This table holds calculated values, not measured ones: the substitution energy, change in volume per atom and gap between filled and empty levels of 7 nitrogen-doped crystals, obtained with LDA in the unnamed code.

| crystal | crystal structure | defect | substitution energy (eV) | change in volume (%) | gap between filled and empty levels (eV) |
|---|---|---|---|---|---|
| SiO2 | P4_2/mnm | N-doped, cell of 24 atoms | 4.919 | 0.871 | 0.309 |
| Cs2RbTaO8 | I-42m | N-doped, cell of 24 atoms | 2.891 | 0.803 | 1.057 |
| LiNbO2 | P6_3/mmc | N-doped, cell of 32 atoms | 3.147 | 0.749 | 0.000 |
| ZrGeO4 | F222 | N-doped, +1.5% biaxial strain in the (110) plane, cell of 30 atoms | 5.449 | 0.599 | 0.156 |
| La2O3 | C2/m | N-doped, −2.4% biaxial strain in the (10-10) plane, cell of 40 atoms | 5.838 | 0.274 | 0.152 |
| ZrTi2Pb3O9 | Cm | N-doped, cell of 30 atoms | 5.242 | 0.197 | 0.000 |
| SiC | wurtzite | N-doped, cell of 36 atoms | -0.181 | -0.412 | 0.000 |

A larger change in volume per atom usually goes with a larger gap between filled and empty levels here. Compare N-doped LiNbO2 with N-doped La2O3. Although N-doped LiNbO2 has the larger change in volume per atom, 0.749 % against 0.274 %, its gap between filled and empty levels of 0.000 eV is smaller than that of N-doped La2O3, 0.152 eV.

The defects are neutral, and their energies are for atoms exchanged with the pure elements.